# Record of mean nearest-neighbour distance, energy above the bulk and band gap for sheets that contain platinum

For 9 sheets that contain platinum, the mean nearest-neighbour distance, energy above the bulk and band gap were calculated with PBE+D3(BJ) using the unnamed plane-wave code. The results are tabulated below.

| crystal | form | mean nearest-neighbour distance (Å) | energy above the bulk (J/m²) | band gap (eV) |
|---|---|---|---|---|
| HfPtTe2Se2 | single layer | 2.6228 | 0.5 | 0.00 |
| TiPtTeSe3 | 2 layers | 2.5112 | 0.5 | 0.00 |
| Pt2TeSe3 | 2 layers | 2.5659 | 0.8 | 0.00 |
| TiPtTe2Se2 | single layer | 2.6145 | 0.6 | 0.00 |
| PtTeSe | single layer | 2.5969 | 0.8 | 0.96 |
| HfPt2S6 | 2 layers | 2.4135 | 0.5 | 0.98 |
| PdPtCl4 | single layer | 2.3127 | 0.4 | 1.25 |
| Pt4Se7S | single layer | 2.4773 | 0.6 | 1.41 |
| Pt3Se4S2 | single layer | 2.4498 | 0.6 | 1.54 |

Crystals with a larger mean nearest-neighbour distance mostly had a smaller band gap. PtTeSe and TiPtTeSe3 were one exception. Although PtTeSe had the larger mean nearest-neighbour distance (2.5969 Å, against 2.5112 Å for TiPtTeSe3), its band gap of 0.96 eV was larger than the 0.00 eV of TiPtTeSe3. Another exception was found for Pt4Se7S and HfPt2S6. Pt4Se7S showed a larger mean nearest-neighbour distance than HfPt2S6, 2.4773 Å against 2.4135 Å, while its band gap was larger, 1.41 eV against 0.98 eV. The 5 crystals that contain tellurium had a mean band gap of 0.19 eV. The others had a mean of 1.29 eV.